## Volume per atom, maximum zone-centre phonon frequency without LO shift, Fermi velocity and density of states near the Fermi level across crystals with the rock-salt structure

Here we have 9 crystals with the rock-salt structure, and for each one the table lists the volume per atom, maximum zone-centre phonon frequency without LO shift, Fermi velocity and density of states near the Fermi level, all calculated with LDA in CP2K 2026.2.

| crystal | volume per atom (Å³) | max. phonon at Γ, no LO shift (cm⁻¹) | mean Fermi velocity (×10⁵ m/s) | DOS within 0.2 eV of the Fermi level (states/eV per atom) |
|---|---|---|---|---|
| SnAs | 22.732 | 86.6 | 15.5 | 0.300 |
| InP | 20.009 | 178.8 | 7.8 | 0.521 |
| ZnSe | 17.906 | 90.2 | 5.2 | 0.360 |
| AlAs | 17.699 | 192.5 | 7.6 | 0.389 |
| ZrP | 17.558 | 340.7 | 8.4 | 0.425 |
| ZrN | 11.557 | 515.0 | 10.6 | 0.317 |
| ZrO | 11.365 | 419.9 | 8.4 | 0.421 |
| MnO | 9.764 | 393.3 | 4.7 | 0.509 |
| VH | 7.242 | 1068.9 | 3.2 | 0.772 |

There's a trend here: go to a higher maximum zone-centre phonon frequency without LO shift and the volume per atom tends to be smaller. Not every pair fits. With 515.0 cm⁻¹, ZrN has a higher maximum zone-centre phonon frequency without LO shift than MnO (393.3 cm⁻¹), and still its volume per atom of 11.557 Å³ is larger than that of MnO, 9.764 Å³. Nothing in the table has a volume per atom above that of SnAs, 22.732 Å³, or below that of VH, 7.242 Å³.